Calculated volume per atom, Poisson's ratio, longitudinal speed of sound and transverse speed of sound for crystals of two elements

7 crystals of two elements with their volume per atom, Poisson's ratio, longitudinal speed of sound and transverse speed of sound, calculated with vdW-DF-C09 in SIESTA 5.4.2.

```
crystal,structure,volume per atom (Å³),Poisson's ratio,longitudinal speed of sound (km/s),transverse speed of sound (km/s)
TiO2,Pa-3,9.5,0.319,9.5,4.878
Al2Ru,I4/mmm,13.9,0.210,7.4,4.511
WO3,P4/nmm,14.0,0.276,6.8,3.805
VRu3,Cu3Au type,13.4,0.292,6.8,3.685
Ge3C,P3m1,17.6,0.264,5.2,2.973
SiSn,zinc blende,27.6,0.239,4.8,2.813
CdSb2,Pna2_1,35.1,0.348,3.3,1.609
```

CdSb2 tops the table in volume per atom with 35.1 Å³, and TiO2 comes last with 9.5 Å³. On the whole, the higher the longitudinal speed of sound, the smaller the volume per atom. Al2Ru and VRu3 go against this. Al2Ru has the higher longitudinal speed of sound (7.4 km/s against 6.8 km/s) but a larger volume per atom (13.9 Å³ against 13.4 Å³).